For 9 crystals that contain gold, the table gives the Fermi velocity and electron–phonon coupling constant as calculated in the unnamed code at the r2SCAN level. The column for mean atomic mass comes from the formula, not from the calculations.

\begin{tabular}{lrrrr}
\hline
crystal & structure & mean atomic mass (u) & mean Fermi velocity (×10⁵ m/s) & electron–phonon coupling λ \\
\hline
NiAuSn2 & P-3m1 & 123 & 7.8 & 0.43 \\
Cu3Au & I4/mmm & 97 & 10.8 & 0.16 \\
AuPd3 & I4/mmm & 129 & 2.4 & 0.30 \\
CuAu3 & Cmmm & 164 & 11.4 & 0.26 \\
KAu2 & P6/mmm & 144 & 10.6 & 0.26 \\
Au2Pt & Immm & 196 & 8.4 & 0.13 \\
Au3Pt & P-6m2 & 196 & 9.7 & 0.27 \\
InAu3 & Pmm2 & 176 & 12.3 & 0.60 \\
InNiAu2 & I-4m2 & 142 & 7.1 & 0.36 \\
\hline
\end{tabular}

The electron–phonon coupling constant is largest for InAu3, at 0.60, and smallest for Au2Pt, at 0.13. In this table the mean atomic mass and the electron–phonon coupling constant show no clear relation.